Crystals of 5 elements: volume per atom and band gap

Calculations with PBE in VASP 6.6.1 give the volume per atom and band gap shown here. The set holds 20 crystals of 5 elements.

| crystal | structure | volume per atom (Å³) | band gap (eV) |
|---|---|---|---|
| Zn3PbTeSe2S | Pm | 27.745 | 1.2 |
| Ge4Sn2Te4SeS | Pm | 28.020 | 0.5 |
| Al4In4Sb4As3P | R3m | 29.468 | 0.0 |
| Ta2Nb2TeC2S | Pmm2 | 14.990 | 0.0 |
| AlGa2In3Cu6O12 | P-31m | 12.645 | 0.5 |
| BaNaSrLiH6 | F-43m | 13.278 | 2.0 |
| Al2Ga2AsPN2 | P2 | 16.045 | 0.0 |
| BaCaLiMgZn2 | Pm | 26.019 | 0.0 |
| K2CdPbSbP | Pc | 36.096 | 0.2 |
| Ga3In3SbAsP4 | Pm | 25.534 | 0.0 |
| Ga2In2Sb2AsP | P1 | 28.744 | 0.0 |
| Li3ScMo2As2O14 | P-1 | 12.399 | 2.9 |
| AlGaInSbAs2 | Pmm2 | 27.713 | 0.0 |
| Hg3WPb3Sb2O14 | P321 | 18.757 | 1.7 |
| Si4GeSnPbC5 | Pm | 14.257 | 0.0 |
| AlAuPt10AsP | Pmm2 | 15.997 | 0.0 |
| CaHfTiPbO6 | P-42c | 12.815 | 2.6 |
| NiPtRu2Si3Ge | Pm | 14.078 | 0.0 |
| Li2Cu4BiAsO8 | P4mm | 12.620 | 0.0 |
| ZrHfTiCN2 | Amm2 | 11.492 | 0.0 |

Band gap and volume per atom do not follow each other in any clear way in this set.